For 9 point defects in crystals that contain arsenic, the change in volume per atom and distance to the site's neighbours were calculated in MACE at the MACE-MPA-0 level and are listed in the table.

| crystal | crystal structure | defect | change in volume (%) | mean distance to neighbours (Å) |
|---|---|---|---|---|
| ScAl2Ga3As6 | P31m | Mg-doped, cell of 36 atoms | 1.166 | 2.59 |
| TaAs2 | C2/m | 12.5% Ge | -0.095 | 2.70 |
| GaInSbAs | P3m1 | Ti-doped, cell of 32 atoms | -1.004 | 2.63 |
| MgSnAsP | I2_12_12_1 | Ge-doped, cell of 32 atoms | 0.394 | 2.64 |
| Al2In3Sb3As2 | R3m | 16.7% Sn | -0.351 | 2.81 |
| ZrCuSiAs | P4/nmm | 25% Ga | 0.735 | 2.73 |
| Al2AsP | P3m1 | Hg-doped, cell of 36 atoms | 1.483 | 2.65 |
| Al3Ga4As7 | C2 | Zn-doped, cell of 28 atoms | 0.623 | 2.47 |
| Ga4In2As3N3 | P3m1 | 16.7% C | -0.159 | 2.20 |

The distance to the site's neighbours is largest for Al2In3Sb3As2 with 16.7% Sn and smallest for Ga4In2As3N3 with 16.7% C, with values of 2.81 Å and 2.20 Å. Knowing the change in volume per atom of a crystal in this table says little about its distance to the site's neighbours. Crystals that contain gallium (4 of them) average 2.47 Å in distance to the site's neighbours, compared with 2.71 Å for the remaining entries.